**Exercise: mean nearest-neighbour distance and density across crystals that contain nitrogen**

Consider 13 crystals that contain nitrogen. For each of them, mean nearest-neighbour distance and density were calculated with PBEsol, using GPAW 26.7.0, and the results are collected in the table.

```
crystal,mean nearest-neighbour distance (Å),density (g/cm³)
Rb2PNO6 (Pm),1.66,2.7
ScAl5N6 (R3),1.91,3.3
Be3NF3 (Pm-3m),1.82,3.3
Sc5Al2N7 (C2/m),2.14,4.3
Sn3N4 (P6_3/m),2.03,5.9
Hf2Si2GeSnN8 (Pm),1.85,6.2
YAlInN3 (P4mm),2.14,6.3
Zr4C3N (Pm-3m),2.32,6.9
HfSiGeN4 (I2_12_12_1),1.82,7.2
Zr3CN2 (Immm),2.29,7.2
HfTiNbN3 (P3m1),2.17,9.6
Hf2TiVN4 (Cmmm),2.18,10.2
TaNb2N3 (Cm),2.21,10.7
```

Of all entries, TaNb2N3 shows the highest density (10.7 g/cm³), while Rb2PNO6 shows the lowest (2.7 g/cm³). As a rule, though not without exceptions, a higher density goes together with a larger mean nearest-neighbour distance in this table. HfSiGeN4 runs against this trend. Its density is higher than that of Sc5Al2N7 (7.2 g/cm³ against 4.3 g/cm³), yet its mean nearest-neighbour distance is smaller (1.82 Å against 2.14 Å). If only the 4 crystals that contain hafnium are taken, the mean density is 8.3 g/cm³. Without them it is 5.6 g/cm³.

Not all of the crystals here need be makeable, and calculations of this kind cannot settle that. Some exist only on paper.